Calculated values of transverse speed of sound, shear modulus, bulk modulus and electronic permittivity are tabulated for 9 crystals of space group P-6m2. The method is PBE and the program VASP. Calculations of this sort leave open whether all these crystals can be made. Some have so far existed only on paper.

| crystal | transverse speed of sound (km/s) | shear modulus (GPa) | bulk modulus (GPa) | electronic relative permittivity |
|---|---|---|---|---|
| Tl3Br2Cl | 1.0 | 5 | 17 | 4.407 |
| Y2Te2Se | 1.7 | 13 | 44 | 7.460 |
| Y2Te2S | 1.9 | 16 | 47 | 7.284 |
| Y2MgS4 | 1.7 | 8 | 53 | 4.864 |
| LiScO2 | 4.4 | 58 | 130 | 3.941 |
| LuGaIn2O6 | 2.8 | 54 | 152 | 4.638 |
| MgSc2SiO6 | 3.6 | 48 | 157 | 4.308 |
| ScGaIn2O6 | 3.3 | 64 | 158 | 4.676 |
| AlGaIn2O6 | 3.6 | 80 | 175 | 4.286 |

The extremes of electronic permittivity are Y2Te2Se with 7.460 and LiScO2 with 3.941. Crystals with a higher transverse speed of sound mostly have a lower electronic permittivity. Compare Y2Te2S with Tl3Br2Cl: the transverse speed of sound is 1.9 km/s and 1.0 km/s respectively, so Y2Te2S has the higher transverse speed of sound, yet its electronic permittivity is higher (7.284 against 4.407). The 3 crystals that contain yttrium have a mean electronic permittivity of 6.536. The others average 4.376.